Calculated surface energy and density of states near the Fermi level for films with (001) faces

Below are 8 films with (001) faces with their surface energy and density of states near the Fermi level. All values were calculated with r2SCAN using the unnamed code.

```json
[
  {"crystal": "Nb4O5(001)", "crystal structure": "P4_2/nmc", "film": "7.2 Å", "surface energy (J/m²)": 2.14, "DOS within 0.2 eV of the Fermi level (states/eV per atom)": 0.2},
  {"crystal": "AlWO4(001)", "crystal structure": "P2_1/c", "film": "10.0 Å", "surface energy (J/m²)": 1.42, "DOS within 0.2 eV of the Fermi level (states/eV per atom)": 0.4},
  {"crystal": "Ti2AlO5(001)", "crystal structure": "Cmcm", "film": "9.7 Å", "surface energy (J/m²)": 1.60, "DOS within 0.2 eV of the Fermi level (states/eV per atom)": 0.5},
  {"crystal": "YGe3(001)", "crystal structure": "Cmcm", "film": "5.8 Å", "surface energy (J/m²)": 1.08, "DOS within 0.2 eV of the Fermi level (states/eV per atom)": 0.6},
  {"crystal": "ThSb(001)", "crystal structure": "rock salt", "film": "12.6 Å", "surface energy (J/m²)": 0.66, "DOS within 0.2 eV of the Fermi level (states/eV per atom)": 0.8},
  {"crystal": "Ni3Te2(001)", "crystal structure": "P2_1/m", "film": "15.2 Å", "surface energy (J/m²)": 0.70, "DOS within 0.2 eV of the Fermi level (states/eV per atom)": 0.8},
  {"crystal": "ZrSi(001)", "crystal structure": "Pnma", "film": "7.9 Å", "surface energy (J/m²)": 2.39, "DOS within 0.2 eV of the Fermi level (states/eV per atom)": 0.8},
  {"crystal": "AlPd8(001)", "crystal structure": "I4/mmm", "film": "5.8 Å", "surface energy (J/m²)": 1.76, "DOS within 0.2 eV of the Fermi level (states/eV per atom)": 1.2}
]
```

Sorting by density of states near the Fermi level does not bring the surface energy into any clear order.